Maximum atomic spin moments of crystals that contain gallium: calculated values

Calculations with PW91 in SIESTA gave the maximum atomic spin moments of 7 crystals that contain gallium, which the table reports. The structures used here come from a prior relaxation with PBE. The column of mean atomic mass is derived from the formula alone.

| crystal | structure | mean atomic mass (u) | max. spin moment of an atom (μB) |
|---|---|---|---|
| GaCuO2 | P3m1 | 41.32 | 0.0 |
| MnGa2S4 | I-4 | 46.09 | 4.5 |
| Mn2AlGa | Pmmm | 51.65 | 2.5 |
| Sc2GaFe3 | P6_3/mmc | 54.53 | 1.8 |
| Mn6GaAuC2 | P4/mmm | 62.03 | 3.1 |
| MnGaNiSn | F-43m | 75.52 | 3.8 |
| Ta2GaFe3 | P6_3/mmc | 99.86 | 1.7 |

In this set, the maximum atomic spin moment does not follow the mean atomic mass in any clear way. The maximum atomic spin moment is largest for MnGa2S4, at 4.5 μB, and smallest for GaCuO2, at 0.0 μB. Averaged over the 4 crystals that contain manganese, the maximum atomic spin moment is 3.5 μB. For the remaining crystals it is 1.2 μB.